**Crystals of space group P6/mmm that contain mercury: calculated density, lattice parameter a, Fermi velocity and maximum zone-centre phonon frequency without LO shift**

The table lists the density, lattice parameter a, Fermi velocity and maximum zone-centre phonon frequency without LO shift of 6 crystals of space group P6/mmm that contain mercury, as calculated with PBE in VASP.

```json
[
  {"crystal": "PrHg2", "density (g/cm³)": 11.65, "a (Å)": 5.141, "mean Fermi velocity (×10⁵ m/s)": 1.60, "max. phonon at Γ, no LO shift (cm⁻¹)": 114.12},
  {"crystal": "LaHg2", "density (g/cm³)": 11.04, "a (Å)": 5.093, "mean Fermi velocity (×10⁵ m/s)": 5.08, "max. phonon at Γ, no LO shift (cm⁻¹)": 110.01},
  {"crystal": "HgBi2", "density (g/cm³)": 11.09, "a (Å)": 5.674, "mean Fermi velocity (×10⁵ m/s)": 9.55, "max. phonon at Γ, no LO shift (cm⁻¹)": 81.89},
  {"crystal": "Hg2Bi", "density (g/cm³)": 12.05, "a (Å)": 5.515, "mean Fermi velocity (×10⁵ m/s)": 9.11, "max. phonon at Γ, no LO shift (cm⁻¹)": 58.47},
  {"crystal": "NaHg2", "density (g/cm³)": 9.06, "a (Å)": 5.184, "mean Fermi velocity (×10⁵ m/s)": 9.48, "max. phonon at Γ, no LO shift (cm⁻¹)": 109.49},
  {"crystal": "Ag2Hg", "density (g/cm³)": 11.71, "a (Å)": 4.844, "mean Fermi velocity (×10⁵ m/s)": 11.88, "max. phonon at Γ, no LO shift (cm⁻¹)": 134.37}
]
```

The highest Fermi velocity in the table is found for Ag2Hg (11.88 ×10⁵ m/s), the lowest for PrHg2 (1.60 ×10⁵ m/s). In this set, the Fermi velocity and the density appear to be unrelated.